Calculated mean nearest-neighbour distance and density for crystals that contain tungsten

Below, the table shows the mean nearest-neighbour distance and density of 10 crystals that contain tungsten, as we calculate them with PBE+D3(BJ) in VASP 6.6.1. The mean atomic mass does not come from the calculations. It follows directly from the chemical formula.

| crystal | structure | mean nearest-neighbour distance (Å) | mean atomic mass (u) | density (g/cm³) |
|---|---|---|---|---|
| WS3 | P4/mbm | 2.173 | 70 | 3.4 |
| TiW2MoS8 | Pmm2 | 2.401 | 64 | 6.1 |
| NbVW2S8 | Pmm2 | 2.393 | 64 | 6.1 |
| WSnTeS3 | P3m1 | 2.563 | 88 | 6.9 |
| Nb2W2Se5S3 | P3m1 | 2.501 | 87 | 7.4 |
| W3MoTeSe4S3 | Pm | 2.473 | 99 | 8.4 |
| W3MoTeSe7 | Pm | 2.560 | 111 | 8.8 |
| WO2 | P6_3/mmc | 2.051 | 72 | 10.3 |
| WO2 | fluorite | 2.132 | 72 | 12.0 |
| W2Se | P4/nmm | 2.659 | 149 | 14.4 |

Crystals with a higher mean atomic mass tend to have a higher density as well. The trend breaks for W3MoTeSe4S3 and WO2 (fluorite). Although the mean atomic mass of W3MoTeSe4S3 is higher (99 u, compared with 72 u for WO2 (fluorite)), the density of W3MoTeSe4S3 is lower (8.4 g/cm³, compared with 12.0 g/cm³). The larger volume per atom of W3MoTeSe4S3 accounts for its lower density. It amounts to 19.4 Å³, compared with 9.9 Å³ for WO2 (fluorite). Because density is mean atomic mass over volume per atom, this outweighs the heavier atoms of W3MoTeSe4S3. Of all the crystals here, W2Se shows the highest density, at 14.4 g/cm³, while WS3 shows the lowest density, at 3.4 g/cm³.